For 8 fluorine interstitials, the maximum shift of a host atom, maximum atomic spin moment and gap between filled and empty levels were calculated with PBE using Quantum ESPRESSO 7.5, and the results are collected in the table below.

| crystal | crystal structure | defect | max. shift of a host atom (Å) | max. spin moment of an atom (μB) | gap between filled and empty levels (eV) |
|---|---|---|---|---|---|
| Zr3HfO8 | I-42m | F interstitial, cell of 25 atoms | 1.132 | 0.46 | 1.248 |
| GeO2 | P4_2/mnm | F interstitial, cell of 25 atoms | 0.774 | 0.55 | 1.232 |
| RbBiF6 | R-3 | F interstitial, +2% biaxial strain in the (0001) plane, cell of 25 atoms | 0.812 | 0.48 | 1.214 |
| SiGe3O8 | P2 | F interstitial, cell of 25 atoms | 0.582 | 0.48 | 0.915 |
| KAuF4 | I4/mcm | F interstitial, cell of 25 atoms | 0.561 | 0.41 | 0.503 |
| ZnCu2O4 | I4_1/amd | F interstitial, cell of 29 atoms | 0.723 | 0.35 | 0.159 |
| CdF2 | fluorite | F interstitial, cell of 25 atoms | 0.097 | 0.45 | 0.000 |
| AlF3 | ReO3 type | F interstitial, cell of 33 atoms | 0.034 | 0.80 | 0.000 |

Among these crystals, the maximum shift of a host atom is largest for the F interstitial in Zr3HfO8 (1.132 Å) and smallest for the F interstitial in AlF3 (0.034 Å). As a general tendency, rather than a rule, the crystals with a larger maximum shift of a host atom are also those with a larger gap between filled and empty levels. The F interstitial in RbBiF6 departs from this tendency: its maximum shift of a host atom is larger than that of the F interstitial in GeO2 (0.812 Å against 0.774 Å), yet its gap between filled and empty levels is smaller (1.214 eV against 1.232 eV).